**Formation energy, Fermi velocity and density of states near the Fermi level of crystals of space group Fm-3m**

The table below lists the formation energy, Fermi velocity and density of states near the Fermi level of 16 crystals of space group Fm-3m, all calculated with PBEsol in VASP 6.6.1.

```
crystal  formation energy (eV/atom)  mean Fermi velocity (×10⁵ m/s)  DOS within 0.2 eV of the Fermi level (states/eV per atom)
Ag3Sn                       −0.0080                           11.75                                                       0.22
Cu3Si                       −0.0586                           10.98                                                       0.22
AlCu3                       −0.1800                           11.88                                                       0.26
Ga3Au                       −0.0370                           11.09                                                       0.32
CuHg3                        0.2236                           10.43                                                       0.33
TaW3                        −0.0901                            7.77                                                       0.39
Na3Hg                       −0.1336                            8.04                                                       0.41
Fe3Rh                        0.0272                            2.84                                                       0.65
InMo3                        0.3682                            3.83                                                       0.81
AlMo3                        0.0098                            4.57                                                       0.82
Cr3Si                       −0.1988                            2.97                                                       0.86
Ti3Sn                       −0.2449                            1.98                                                       1.02
TaNi3                       −0.1928                            2.60                                                       1.11
Co3Pd                        0.2077                            2.66                                                       1.12
Zr3Sn                       −0.2740                            2.30                                                       1.45
Hf3Sn                       −0.0828                            2.13                                                       1.57
```

On the whole, Fermi velocity goes down as density of states near the Fermi level goes up: where the density of states near the Fermi level is higher, the Fermi velocity tends to be lower. AlMo3 and Fe3Rh go against this. AlMo3 has the higher density of states near the Fermi level of the two (0.82 states/eV per atom against 0.65 states/eV per atom), yet its Fermi velocity is higher: 4.57 ×10⁵ m/s against 2.84 ×10⁵ m/s. A further exception: Co3Pd has a higher density of states near the Fermi level than Ti3Sn (1.12 states/eV per atom and 1.02 states/eV per atom), and still its Fermi velocity of 2.66 ×10⁵ m/s is higher than the 1.98 ×10⁵ m/s of Ti3Sn. AlCu3 has the highest Fermi velocity in the table at 11.88 ×10⁵ m/s, and Ti3Sn the lowest at 1.98 ×10⁵ m/s.